## Crystals that contain sulfur compared by effective hole mass, electronic permittivity and birefringence

Using PBE in VASP 6.6.1, we obtained the effective hole mass, electronic permittivity and birefringence of 9 crystals that contain sulfur. The table shows them.

| crystal | hole mass (mₑ) | electronic relative permittivity | birefringence, extraordinary less ordinary index |
|---|---|---|---|
| LiAgSO4 (P6_3) | 4.90 | 2.8 | 0.022 |
| SrMgS2 (R-3m) | 0.48 | 5.2 | 0.020 |
| MgS (P6_3mc) | 0.77 | 4.0 | 0.007 |
| KNa2PS4 (I-42m) | 1.75 | 3.5 | 0.000 |
| Zn3BeS4 (P-43m) | 0.47 | 5.7 | 0.000 |
| Sr4Se3S (Pm-3m) | 0.45 | 5.1 | 0.000 |
| CsLuS2 (R-3m) | 0.53 | 5.1 | −0.145 |
| NaYbS2 (R-3m) | 0.52 | 5.1 | −0.298 |
| KInS2 (R-3m) | 0.72 | 5.5 | −0.370 |

Crystals with a larger effective hole mass tend to have a lower electronic permittivity. KInS2 and Sr4Se3S go against this trend. The effective hole mass of KInS2 is larger (0.72 mₑ against 0.45 mₑ). Yet its electronic permittivity is higher: 5.5 against 5.1. The effective hole mass is largest for LiAgSO4, at 4.90 mₑ, and smallest for Sr4Se3S, at 0.45 mₑ.